# Table of calculated mean nearest-neighbour distance and maximum zone-centre phonon frequency without LO shift for crystals of space group P4/mmm

We calculated the mean nearest-neighbour distance and maximum zone-centre phonon frequency without LO shift of 13 crystals of space group P4/mmm using PET-OMat-S as implemented in UPET, and the results are collected in the following table. The mean atomic mass requires no calculation, as it is fixed by the chemical formula.

```
crystal     mean nearest-neighbour distance (Å)  max. phonon at Γ, no LO shift (cm⁻¹)  mean atomic mass (u)
TiAl3                                      2.81                                   312                  32.2
MgCuPBr                                    2.59                                   293                  49.7
Mn6GeSnC2                                  2.08                                   664                  54.5
Ba2ScTaO6                                  2.19                                   720                  59.7
Sm2NiSnO6                                  2.11                                   830                  57.4
Co7Cu                                      2.48                                   257                  59.5
SrGaCO2                                    2.18                                   764                  40.3
Mn2HgPb                                    2.93                                   131                 129.4
TaGa                                       2.83                                   218                 125.3
Mg2TiMnO6                                  2.01                                   779                  24.7
Pd2SiGe                                    2.65                                   281                  78.4
Co2NiPt                                    2.56                                   235                  92.9
NiAg2PtRu4                                 2.64                                   249                 109.2
```

Across the table, the maximum zone-centre phonon frequency without LO shift generally runs opposite to the mean nearest-neighbour distance: where the mean nearest-neighbour distance is larger, the maximum zone-centre phonon frequency without LO shift is usually lower. Not all pairs follow the trend. For TiAl3, the mean nearest-neighbour distance is larger than for Co2NiPt (2.81 Å against 2.56 Å), while the maximum zone-centre phonon frequency without LO shift of TiAl3 (312 cm⁻¹) is higher than that of Co2NiPt (235 cm⁻¹). The 4 crystals that contain oxygen have a mean maximum zone-centre phonon frequency without LO shift of 773 cm⁻¹, while the remaining ones average 293 cm⁻¹.